Calculated elastic constant C12 and transverse speed of sound for crystals of space group Fm-3m that contain hydrogen

Listed here are 11 crystals of space group Fm-3m that contain hydrogen together with their elastic constant C12 and transverse speed of sound. The values come from PBEsol calculations run in Quantum ESPRESSO 7.5.

```
crystal  C12 (GPa)  transverse speed of sound (km/s)
Mg2RuH6         43                              3.93
Mg2FeH6         39                              4.73
Ca2OsH6         30                              2.96
Ba2RuH6         26                              2.05
Ca2FeH6         26                              4.06
Sr2FeH6         25                              2.97
Sr2RuH6         25                              2.75
Na2PtH6         15                              1.96
K2PtH6          12                              1.63
Rb2PtH6         11                              1.35
Cs2PtH6         10                              1.12
```

The transverse speed of sound ranges from 1.12 km/s for Cs2PtH6 to 4.73 km/s for Mg2FeH6. On the whole, the elastic constant C12 and the transverse speed of sound rise together: a higher elastic constant C12 mostly goes with a higher transverse speed of sound. Compare Ba2RuH6 with Sr2FeH6: the elastic constant C12 is 26 GPa for Ba2RuH6 and 25 GPa for Sr2FeH6, so Ba2RuH6 has the higher elastic constant C12. Its transverse speed of sound, however, is lower, 2.05 km/s against 2.97 km/s. Replacing one element by the next in its group lowers the transverse speed of sound every time in this series: Mg2FeH6 4.73 km/s, Ca2FeH6 4.06 km/s, Sr2FeH6 2.97 km/s.